# Table of density, maximum atomic spin moment and volume per atom for crystals that contain titanium

The table lists the density, maximum atomic spin moment and volume per atom of 9 crystals that contain titanium, calculated with PBE in VASP. The mean atomic mass column is derived from the formula, not from the calculations. Calculations of this kind do not show whether all of these crystals can be made. Some of them exist only on paper.

```
crystal                    density (g/cm³)  max. spin moment of an atom (μB)  volume per atom (Å³)  mean atomic mass (u)
EuTiO3 (cubic perovskite)            6.792                             6.496                 12.12                    50
TiCr3O6 (R3)                         4.988                             2.753                  9.98                    30
Pr2TiAlO6 (R-3)                      6.527                             2.126                 11.52                    45
TiFe3B4 (Pm)                         6.173                             1.756                  8.70                    32
TiTaV2O8 (Pm)                        5.836                             1.459                 10.88                    38
Ti3VO8 (P2/m)                        4.232                             0.957                 10.55                    27
TiTaO4 (Cmc2_1)                      6.373                             0.841                 12.72                    49
TiInH2O4 (Pm)                        4.916                             0.796                  9.66                    29
TiGa2Ag (Heusler)                    7.307                             0.728                 16.77                    74
```

EuTiO3 has the largest maximum atomic spin moment in the set, 6.496 μB, while TiGa2Ag has the smallest maximum atomic spin moment, 0.728 μB. Within this table, the maximum atomic spin moment cannot be read from the volume per atom.